Here we collect 12 crystals that contain tungsten together with their mean nearest-neighbour distance, minimum optical phonon frequency and density. Every value was calculated with SevenNet-0, using SevenNet.

| crystal | structure | mean nearest-neighbour distance (Å) | min. optical phonon at Γ (cm⁻¹) | density (g/cm³) |
|---|---|---|---|---|
| TiWO5 | Pmm2 | 1.85 | 30 | 5.4 |
| WMoO6 | P4mm | 1.86 | −66 | 5.4 |
| NbWMoO9 | P4mm | 1.88 | −225 | 4.8 |
| Mg2CdWO6 | Imm2 | 1.97 | −77 | 4.6 |
| HfTi2WO8 | Pm | 2.00 | −153 | 7.0 |
| K3NaW2O6 | P-3 | 2.12 | 28 | 4.0 |
| Hf2VWC4 | C2/m | 2.19 | 66 | 12.0 |
| Ti2TaCo8W | R3m | 2.47 | 48 | 10.5 |
| AlFe2W | Heusler | 2.54 | 145 | 10.6 |
| V5W3Ge | Fmm2 | 2.55 | 64 | 11.3 |
| NbWSi2 | Pmc2_1 | 2.56 | 76 | 9.2 |
| Al3W | I4/mmm | 2.69 | 99 | 7.3 |

The density is highest for Hf2VWC4, at 12.0 g/cm³, and lowest for K3NaW2O6, at 4.0 g/cm³. There is a tendency for the density and the minimum optical phonon frequency to rise together: crystals with a higher density usually have a higher minimum optical phonon frequency. HfTi2WO8 and K3NaW2O6 go against the tendency. Although the density of HfTi2WO8 is higher (7.0 g/cm³ versus 4.0 g/cm³), its minimum optical phonon frequency is lower than that of K3NaW2O6 (−153 cm⁻¹ versus 28 cm⁻¹). The same kind of exception appears with V5W3Ge and Al3W. Here V5W3Ge is the one with the higher density, 11.3 g/cm³ as opposed to 7.3 g/cm³, yet the minimum optical phonon frequency of V5W3Ge, 64 cm⁻¹, is lower than the 99 cm⁻¹ found for Al3W. Of the crystals in the table, 6 contain oxygen. Their mean density is 5.2 g/cm³, while that of the others is 10.2 g/cm³. Newcomers sometimes take the negative values in a phonon table at face value. They are imaginary frequencies, and they tell us that the structure cannot be stable in this form.